The table below lists the minimum optical phonon frequency and birefringence of 6 crystals of space group P6_3, calculated with PBE in VASP.

| crystal | min. optical phonon at Γ (cm⁻¹) | birefringence, extraordinary less ordinary index |
|---|---|---|
| LiIO3 | 82 | -0.14 |
| RbLiSO4 | 62 | 0.00 |
| CsLiSO4 | 51 | 0.00 |
| KLiSO4 | 45 | 0.00 |
| NaLiSO4 | -88 | 0.00 |
| LiAgSO4 | -102 | 0.02 |

Of all entries, LiIO3 had the highest minimum optical phonon frequency (82 cm⁻¹) and LiAgSO4 the lowest (-102 cm⁻¹). Crystals with a higher minimum optical phonon frequency generally had a lower birefringence. For NaLiSO4 -88 cm⁻¹, KLiSO4 45 cm⁻¹, RbLiSO4 62 cm⁻¹, CsLiSO4 51 cm⁻¹, with one element moving down its group, the minimum optical phonon frequency followed no consistent trend. Imaginary phonon frequencies were entered in the table as negative values. Each of these meant that the structure was not stable in the form that was computed.